# Table of distance to the site's neighbours and substitution energy: beryllium-doped crystals

We calculated the distance to the site's neighbours and substitution energy of 6 beryllium-doped crystals with PBEsol, using GPAW. The results are collected in the table.

```
crystal      crystal structure                      defect  mean distance to neighbours (Å)  substitution energy (eV)
AlGa3Sb2As2              P-4m2  Be-doped, cell of 32 atoms                            2.420                       0.5
Li3BS3                    Pnma  Be-doped, cell of 28 atoms                            2.017                       0.7
SnS2                  I4_1/amd  Be-doped, cell of 24 atoms                            2.416                       1.5
Ga3As2P                   P3m1  Be-doped, cell of 24 atoms                            2.243                       0.6
CuBS2                    I-42d  Be-doped, cell of 32 atoms                            2.068                      −0.9
GaAl3As4                 P-43m  Be-doped, cell of 32 atoms                            2.279                       0.8
```

The substitution energy does not follow the distance to the site's neighbours in any clear way here. The highest substitution energy in the table belongs to Be-doped SnS2, at 1.5 eV. The lowest belongs to Be-doped CuBS2, at −0.9 eV. Two crystals of nearly equal distance to the site's neighbours, Be-doped AlGa3Sb2As2 at 2.420 Å and Be-doped SnS2 at 2.416 Å, have a clearly different substitution energy, namely 0.5 eV and 1.5 eV.